**Crystals of space group Ima2 that contain oxygen: band gaps**

For 6 crystals of space group Ima2 that contain oxygen, the table gives the band gaps obtained from r2SCAN calculations in VASP. The crystal structures had been relaxed with PBEsol before these calculations. From the formula alone follows the mean atomic mass, which is therefore not a calculated quantity.

```
crystal	band gap (eV)	mean atomic mass (u)
NbAgSO2	1.31	53.0
Ba2In2O5	1.45	64.9
GaBSO2	2.11	28.9
GeO2	4.27	34.9
SiO2	6.41	20.0
CO2	7.82	14.7
```

At 7.82 eV, the band gap of CO2 is the largest in the set. That of NbAgSO2, 1.31 eV, is the smallest. The band gap and the mean atomic mass tend to move in opposite directions: crystals with a larger band gap mostly show a lower mean atomic mass. With a band gap of 1.45 eV, Ba2In2O5 exceeds NbAgSO2 (1.31 eV) in this respect, yet the mean atomic mass of Ba2In2O5, 64.9 u, is higher than that of NbAgSO2, 53.0 u. For CO2 7.82 eV, SiO2 6.41 eV, GeO2 4.27 eV, which differ only in one element taken further down its group, the band gap goes down at each step.